For 8 crystals with the spinel structure, band gaps were calculated with HSE06@PBE using GPAW and are tabulated below. All calculations used structures relaxed earlier with r2SCAN. Mean atomic masses follow from the formulas, not from the calculations.

```
crystal  mean atomic mass (u)  band gap (eV)
In2CdS4                  67.2          2.076
CaY2Se4                  76.3          3.165
In2CdO4                  58.0          2.424
Y2CdSe4                  86.6          1.496
ZnIn2S4                  60.5          2.224
Na2WO4                   42.0          6.731
Mg2SiO4                  20.1          7.059
ZnAl2O4                  26.2          5.992
```

Mg2SiO4 has the largest band gap (7.059 eV), Y2CdSe4 the smallest band gap (1.496 eV). On the whole, the mean atomic mass is lower where the band gap is larger. CaY2Se4 is an exception: its band gap is larger than that of ZnIn2S4 (3.165 eV against 2.224 eV), yet its mean atomic mass is higher (76.3 u against 60.5 u). For the 4 crystals that contain oxygen, the band gap averages 5.551 eV. The remaining crystals average 2.240 eV.